**Crystals of space group Pmm2 that contain phosphorus compared by lattice parameter a and transverse speed of sound**

This table contains calculated values of lattice parameter a and transverse speed of sound for 10 crystals of space group Pmm2 that contain phosphorus. All calculations were done in VASP using PBE.

| crystal | a (Å) | transverse speed of sound (km/s) |
|---|---|---|
| SrCdPCl | 4.78 | 1.601 |
| In4Sb3P | 4.57 | 2.005 |
| Ba2Li2AsP | 4.49 | 2.400 |
| CaCdPCl | 4.41 | 2.427 |
| MgCdPCl | 4.39 | 2.055 |
| AlInSbP | 4.25 | 2.574 |
| Al2In2As3P | 4.16 | 2.757 |
| AlGaIn2As2P2 | 4.11 | 2.793 |
| AlInAsP | 4.11 | 2.900 |
| Al4As3P | 4.01 | 3.549 |

Crystals with a larger lattice parameter a mostly have a lower transverse speed of sound. Ba2Li2AsP has a larger lattice parameter a than MgCdPCl (4.49 Å against 4.39 Å), but its transverse speed of sound is higher (2.400 km/s against 2.055 km/s).